Calculated maximum zone-centre phonon frequency without LO shift and mean nearest-neighbour distance of crystals of space group P3m1 that contain gold

Here we give the maximum zone-centre phonon frequency without LO shift and mean nearest-neighbour distance of 14 crystals of space group P3m1 that contain gold. The values come from PET-OMat-S calculations in UPET.

```
crystal     max. phonon at Γ, no LO shift (cm⁻¹)  mean nearest-neighbour distance (Å)
CoCu2AuSn4                                 223.0                               2.6149
InAu2Sb3                                   158.6                               2.7517
CuAuBiSb                                   178.1                               2.7400
NiAgAu4Sn6                                 226.4                               2.7689
AlAuTe2                                    302.3                               2.6763
In4Ag3Au                                   147.6                               2.9490
LaZnAuSb2                                  166.7                               2.8111
Co7Au2Sn3                                  249.6                               2.5548
InNi3AuBi                                  175.9                               2.6627
LaZnAuBi2                                  146.5                               2.8802
CuAu2Sn                                    192.9                               2.7075
InAu2As2P                                  267.3                               2.5101
Ag2AuSn                                    148.3                               2.9225
LaZnAuAs2                                  183.9                               2.6883
```

Crystals with a higher maximum zone-centre phonon frequency without LO shift mostly have a smaller mean nearest-neighbour distance. There are exceptions. Compare NiAgAu4Sn6 and InNi3AuBi: maximum zone-centre phonon frequency without LO shift 226.4 cm⁻¹ and 175.9 cm⁻¹, mean nearest-neighbour distance 2.7689 Å and 2.6627 Å. Here the crystal with the higher maximum zone-centre phonon frequency without LO shift has the larger mean nearest-neighbour distance, against the trend.

The series LaZnAuAs2 2.6883 Å, LaZnAuSb2 2.8111 Å, LaZnAuBi2 2.8802 Å replaces one element by heavier members of its group. The mean nearest-neighbour distance rises each time. The mean nearest-neighbour distance is largest for In4Ag3Au (2.9490 Å) and smallest for InAu2As2P (2.5101 Å). Not every crystal here may be possible to make. Calculations of this kind cannot tell, and some are known only on paper.